Computed effective electron mass and band gap of crystals of 5 elements

This log entry collects the effective electron mass and band gap of 8 crystals of 5 elements, calculated at the LDA level in SIESTA. No relaxation was part of these runs. The structures had already been relaxed with PBE. Mean atomic mass comes from the chemical formula, not from the calculations.

| crystal | electron mass (mₑ) | band gap (eV) | mean atomic mass (u) |
|---|---|---|---|
| KBe2BCl2O3 (R32) | 0.48 | 5.334 | 20.76 |
| Li2MgPbP2O8 (P-3) | 0.72 | 4.653 | 31.09 |
| Rb2Al2BiSbO7 (P3m1) | 0.75 | 3.135 | 51.36 |
| ZrHfSiGeO8 (P2) | 0.72 | 3.052 | 41.54 |
| ScAlGa2In4N8 (C2) | 0.16 | 1.213 | 48.92 |
| Al5GaIn6As2P10 (P1) | 0.10 | 1.036 | 56.38 |
| Ba4Zr2Hf2S11O (I4/mmm) | 0.22 | 0.397 | 72.87 |
| MgZn3Cd2Hg2Se8 (Cm) | 0.04 | 0.358 | 92.39 |

Sorting by mean atomic mass roughly reverses the order by band gap, with a higher mean atomic mass usually meaning a smaller band gap. Not every pair follows the tendency. The mean atomic mass of Rb2Al2BiSbO7 is higher than that of ZrHfSiGeO8 (51.36 u versus 41.54 u), while its band gap of 3.135 eV is larger than the 3.052 eV of ZrHfSiGeO8. Mean band gap: 3.314 eV for the 5 crystals that contain oxygen, 0.869 eV for all others. The largest band gap in the table belongs to KBe2BCl2O3 (5.334 eV), the smallest band gap to MgZn3Cd2Hg2Se8 (0.358 eV).

Expect the LDA band gaps to be on the small side compared with measurement.